### Density of states near the Fermi level and Fermi velocity of crystals of two elements

Here we list density of states near the Fermi level and Fermi velocity for 12 crystals of two elements. The calculations used PBE and were run in Elk. Before these calculations, all structures had been relaxed with PBEsol. Note on mean atomic mass: it is derived from the formula alone.

| crystal | DOS within 0.2 eV of the Fermi level (states/eV per atom) | mean atomic mass (u) | mean Fermi velocity (×10⁵ m/s) |
|---|---|---|---|
| NiSi2 (fluorite) | 0.29 | 38.3 | 6.626 |
| NbSi2 (I4/mmm) | 0.31 | 49.7 | 6.818 |
| Al3W (I4/mmm) | 0.66 | 66.2 | 3.954 |
| AlSb (P6_3/mmc) | 0.60 | 74.4 | 5.569 |
| Al2Au (antifluorite) | 0.30 | 83.6 | 10.945 |
| HfB (rock salt) | 0.54 | 94.7 | 6.924 |
| InAs (rock salt) | 0.56 | 94.9 | 8.264 |
| NbMo3 (P2/m) | 0.50 | 95.2 | 7.023 |
| Cu3Au (Cu3Au type) | 0.29 | 96.9 | 8.527 |
| RuMo2 (I4/mmm) | 0.77 | 97.7 | 6.120 |
| Ag3Au (R-3m) | 0.25 | 130.1 | 13.335 |
| NbW3 (Fm-3m) | 0.41 | 161.1 | 7.843 |

Ag3Au has the highest Fermi velocity in the table, 13.335 ×10⁵ m/s. Al3W has the lowest Fermi velocity, 3.954 ×10⁵ m/s. The table shows a trend. Where the density of states near the Fermi level is higher, the Fermi velocity is mostly lower.

One exception is InAs. It has a higher density of states near the Fermi level than NiSi2 (0.56 states/eV per atom against 0.29 states/eV per atom), but its Fermi velocity is higher (8.264 ×10⁵ m/s against 6.626 ×10⁵ m/s). The 3 crystals that contain gold have a mean Fermi velocity of 10.936 ×10⁵ m/s. The others have a mean of 6.571 ×10⁵ m/s.